Below are the distance to the site's neighbours, maximum atomic spin moment and change in volume per atom of 14 point defects in crystals that contain oxygen. All values were calculated with PBEsol in VASP.

\begin{tabular}{lrrrrr}
\hline
crystal & crystal structure & defect & mean distance to neighbours (Å) & max. spin moment of an atom (μB) & change in volume (\%) \\
\hline
La2BiO2 & I4/mmm & Nd-doped, cell of 25 atoms & 2.304 & 2.9 & -0.78 \\
ZrRuPb2O6 & I4mm & 4.17\% N & 2.004 & 1.4 & 0.22 \\
IrO2 & P4\_2/mnm & Fe-doped, cell of 24 atoms & 1.911 & 1.0 & -2.17 \\
Hf2SiGeO8 & I-4 & Nb-doped, cell of 24 atoms & 2.165 & 0.7 & -0.61 \\
MgZnO2 & P3m1 & Cu-doped, cell of 36 atoms & 1.977 & 0.6 & -0.13 \\
Ba3Hf2SnO9 & P4/mmm & 11.1\% N & 2.115 & 0.5 & 1.27 \\
Al2O3 & R-3c & N-doped, cell of 40 atoms & 1.953 & 0.5 & 0.65 \\
TaNbO5 & Pmm2 & 2.5\% N & 1.991 & 0.5 & 0.26 \\
CO2 & Ima2 & 6.25\% P & 1.877 & 0.4 & 5.12 \\
Ca3CdO4 & Cmmm & P-doped, cell of 32 atoms & 2.594 & 0.3 & 4.69 \\
ZrHfGe2O8 & I-4 & Sb-doped, cell of 24 atoms & 2.008 & 0.2 & 3.84 \\
ZnO & wurtzite & 5.56\% N & 1.927 & 0.2 & -0.12 \\
ZrO2 & P4\_2/nmc & Bi-doped, cell of 24 atoms & 2.204 & 0.2 & 3.09 \\
ScIn3O6 & R3 & 16.7\% Cd & 2.278 & 0.1 & 1.08 \\
\hline
\end{tabular}

At the top of the range in maximum atomic spin moment stood Nd-doped La2BiO2 with 2.9 μB, and at the bottom ScIn3O6 with 16.7% Cd with 0.1 μB. As a tendency, crystals with a larger change in volume per atom showed a smaller maximum atomic spin moment. One exception was Ba3Hf2SnO9 with 11.1% N: its change in volume per atom was larger than that of ZnO with 5.56% N (1.27 % against -0.12 %), yet its maximum atomic spin moment was larger (0.5 μB against 0.2 μB).